The table below listed the Fermi velocity and basal-plane Drude plasma energy of 11 crystals that contain silver, all calculated with PBEsol in the unnamed plane-wave code.

\begin{tabular}{lrrr}
\hline
crystal & structure & mean Fermi velocity (×10⁵ m/s) & basal-plane Drude plasma energy (eV) \\
\hline
Ag2AuSb & P-3m1 & 9.9 & 8.154 \\
InAg3 & I4/mmm & 12.7 & 8.662 \\
AgPt & P4/nmm & 4.1 & 6.733 \\
InAg & P-3m1 & 10.2 & 8.939 \\
CuAg & WC type & 11.0 & 8.541 \\
TiAg & P-3m1 & 2.4 & 2.961 \\
AlCu2Ag & P-6m2 & 9.3 & 8.417 \\
TiCuAgW & P4mm & 3.1 & 5.234 \\
CuAgSb2 & P-3m1 & 7.7 & 7.328 \\
AlCuAgIr & P3m1 & 6.7 & 6.371 \\
In2CuAg & P-3m1 & 10.4 & 8.738 \\
\hline
\end{tabular}

As a rule, though not without exceptions, the crystals with the higher basal-plane Drude plasma energy were also those with the higher Fermi velocity. For InAg compared with InAg3, the tendency was reversed. The basal-plane Drude plasma energy was 8.939 eV against 8.662 eV, while the Fermi velocity was 10.2 ×10⁵ m/s against 12.7 ×10⁵ m/s, so InAg had the higher basal-plane Drude plasma energy and still the lower Fermi velocity. Reading down the column, we found the highest basal-plane Drude plasma energy for InAg (8.939 eV) and the lowest basal-plane Drude plasma energy for TiAg (2.961 eV). The 3 crystals that contain indium had a mean basal-plane Drude plasma energy of 8.780 eV, against 6.717 eV for the rest.